Values of minimum optical phonon frequency, bulk modulus, mean nearest-neighbour distance and Young's modulus for 8 crystals of space group Imm2 follow. They were calculated with PET-OMat-S in UPET.

```json
[
  {"crystal": "CuAuSn2", "min. optical phonon at Γ (cm⁻¹)": 40, "bulk modulus (GPa)": 75.3, "mean nearest-neighbour distance (Å)": 2.68, "Young's modulus (GPa)": 73.34},
  {"crystal": "NaLiAu2Ge2", "min. optical phonon at Γ (cm⁻¹)": 42, "bulk modulus (GPa)": 52.5, "mean nearest-neighbour distance (Å)": 2.71, "Young's modulus (GPa)": 53.40},
  {"crystal": "In3As2P", "min. optical phonon at Γ (cm⁻¹)": 54, "bulk modulus (GPa)": 51.0, "mean nearest-neighbour distance (Å)": 2.62, "Young's modulus (GPa)": 70.30},
  {"crystal": "In3AsP2", "min. optical phonon at Γ (cm⁻¹)": 58, "bulk modulus (GPa)": 54.1, "mean nearest-neighbour distance (Å)": 2.60, "Young's modulus (GPa)": 74.70},
  {"crystal": "Al2GaP3", "min. optical phonon at Γ (cm⁻¹)": 114, "bulk modulus (GPa)": 79.4, "mean nearest-neighbour distance (Å)": 2.38, "Young's modulus (GPa)": 120.35},
  {"crystal": "TiTa2NbO8", "min. optical phonon at Γ (cm⁻¹)": 49, "bulk modulus (GPa)": 220.3, "mean nearest-neighbour distance (Å)": 2.00, "Young's modulus (GPa)": 243.28},
  {"crystal": "Ga3As2P", "min. optical phonon at Γ (cm⁻¹)": 75, "bulk modulus (GPa)": 63.8, "mean nearest-neighbour distance (Å)": 2.42, "Young's modulus (GPa)": 101.44},
  {"crystal": "HfMoP2", "min. optical phonon at Γ (cm⁻¹)": 133, "bulk modulus (GPa)": 170.0, "mean nearest-neighbour distance (Å)": 2.51, "Young's modulus (GPa)": 222.95}
]
```

Crystals with a larger mean nearest-neighbour distance mostly have a lower Young's modulus. The trend does not hold for CuAuSn2 and In3As2P. CuAuSn2 has the larger mean nearest-neighbour distance, 2.68 Å against 2.62 Å, but its Young's modulus is higher, 73.34 GPa against 70.30 GPa. The mean nearest-neighbour distance is largest for NaLiAu2Ge2 (2.71 Å) and smallest for TiTa2NbO8 (2.00 Å).